Calculated values of bulk modulus, Grüneisen parameter, elastic constant C13 and Poisson's ratio are given below for 8 crystals of three elements. All calculations used PET-OMAD-S and were run in UPET.

| crystal | structure | bulk modulus (GPa) | Grüneisen parameter at 300 K | C13 (GPa) | Poisson's ratio |
|---|---|---|---|---|---|
| ZrFe2Si2 | I4/mmm | 182 | 1.7 | 146.34 | 0.302 |
| ZrHf3N4 | P4/mmm | 261 | 1.5 | 104.62 | 0.257 |
| CaNi2As2 | I4/mmm | 93 | 2.4 | 69.61 | 0.328 |
| LaAlSi | I4_1md | 79 | 1.6 | 57.46 | 0.265 |
| In3AsP2 | I-4m2 | 61 | 0.6 | 48.86 | 0.295 |
| BeSnAs2 | I-42d | 63 | 0.6 | 46.62 | 0.260 |
| LiCoSe2 | R-3m | 59 | 1.7 | 27.64 | 0.272 |
| SrIn2H2 | P-3m1 | 39 | 0.8 | 16.69 | 0.248 |

On the whole, crystals with a higher bulk modulus also have a higher elastic constant C13. Compare ZrHf3N4 with ZrFe2Si2: bulk modulus 261 GPa against 182 GPa, elastic constant C13 104.62 GPa against 146.34 GPa. Here the higher bulk modulus comes with a lower elastic constant C13, contrary to the tendency. The bulk modulus ranges from 39 GPa for SrIn2H2 to 261 GPa for ZrHf3N4.